**Table of maximum zone-centre phonon frequency without LO shift and Young's modulus for crystals of space group P2/m that contain iron**

For each of 12 crystals of space group P2/m that contain iron, the maximum zone-centre phonon frequency without LO shift and Young's modulus were calculated with PET-OMat-S in UPET and entered in the table below.

| crystal | max. phonon at Γ, no LO shift (cm⁻¹) | Young's modulus (GPa) |
|---|---|---|
| Fe3Cu4Pd3Pt2 | 221.99 | 147.32 |
| MnFe2CoPd2 | 251.54 | 151.67 |
| MnFe2CoPt2 | 261.62 | 160.28 |
| MnFe2CoNi2 | 282.06 | 165.57 |
| Al3Ga3Fe2 | 421.48 | 176.54 |
| FeCoPd2 | 255.33 | 178.48 |
| Fe2CoPt | 272.32 | 183.02 |
| Y2Fe3Ru3Si4 | 448.14 | 212.05 |
| Fe2NiPt | 264.16 | 212.61 |
| FeNi2 | 282.58 | 217.13 |
| FeReS4 | 431.38 | 243.43 |
| MnFeB8 | 901.04 | 449.47 |

On the whole, the Young's modulus is higher where the maximum zone-centre phonon frequency without LO shift is higher. A departure from this is found for Al3Ga3Fe2 and Fe2NiPt. Although the maximum zone-centre phonon frequency without LO shift of Al3Ga3Fe2 is higher (421.48 cm⁻¹ versus 264.16 cm⁻¹), its Young's modulus is lower (176.54 GPa versus 212.61 GPa).

MnFe2CoNi2 and FeCoPd2 likewise depart from the tendency. With 282.06 cm⁻¹ against 255.33 cm⁻¹, MnFe2CoNi2 has the higher maximum zone-centre phonon frequency without LO shift, but its Young's modulus (165.57 GPa) is lower than that of FeCoPd2 (178.48 GPa). Of the crystals in the table, MnFeB8 has the highest Young's modulus, at 449.47 GPa, and Fe3Cu4Pd3Pt2 the lowest, at 147.32 GPa. No monotonic trend in the Young's modulus emerges down the group: MnFe2CoNi2 165.57 GPa, MnFe2CoPd2 151.67 GPa, MnFe2CoPt2 160.28 GPa.

These results do not indicate which of the crystals can be prepared. Some of them have so far existed only on paper.